Density and volume per atom of crystals that contain silver

Below are density and volume per atom of 9 crystals that contain silver. All values come from PBE calculations in VASP 6.6.1.

```
crystal,structure,density (g/cm³),volume per atom (Å³)
AgCl,P1,5.3,22.57
AgAu3,Cu3Au type,16.2,17.86
BaAg2F6,P1,4.7,18.43
Ag2Cl3F,P6/mmm,4.0,23.61
Cs2AgBiBr6,Fm-3m,4.7,37.81
AgAu,Fd-3m,14.1,17.96
Ag2As,R-3m,8.7,18.39
LaAgS2,Pmmn,5.5,23.39
Ag3BiAs,Pm-3m,6.6,30.60
```

The volume per atom is largest for Cs2AgBiBr6, at 37.81 Å³, and smallest for AgAu3, at 17.86 Å³. The density and the volume per atom largely run against each other: a higher density usually comes with a smaller volume per atom. One exception is Ag3BiAs compared with BaAg2F6: its density is higher (6.6 g/cm³ against 4.7 g/cm³), but its volume per atom is larger (30.60 Å³ against 18.43 Å³). The heavier atoms of Ag3BiAs, 122 u on average against 52 u for BaAg2F6, explain why it is denser than BaAg2F6 although its volume per atom is larger.